Using SevenNet with SevenNet-0, we computed the lattice parameter c and mean nearest-neighbour distance of 8 crystals of space group P-3m1 that contain bromine. The table gives the values.

```
crystal,c (Å),mean nearest-neighbour distance (Å)
Cs2RbSn3Br9,10.1813,3.1797
Ag3IBr2,10.2495,2.9643
Ag3HBr2,9.8161,2.6054
Sc3C2Br,9.2132,2.3825
Ag3Br2F,9.1127,2.7337
Ag3Br2Cl,9.9599,2.8780
CsRb2Sn3Br9,10.1562,3.1656
Ca2PbBr6,12.5558,3.0947
```

There was a general trend in the table for the mean nearest-neighbour distance to be larger when the lattice parameter c was larger. An exception to this was found in Ag3IBr2 compared with CsRb2Sn3Br9: 10.2495 Å against 10.1562 Å for the lattice parameter c, which is larger for Ag3IBr2, but 2.9643 Å against 3.1656 Å for the mean nearest-neighbour distance, which is smaller for Ag3IBr2. The lattice parameter c was largest for Ca2PbBr6 (12.5558 Å) and smallest for Ag3Br2F (9.1127 Å).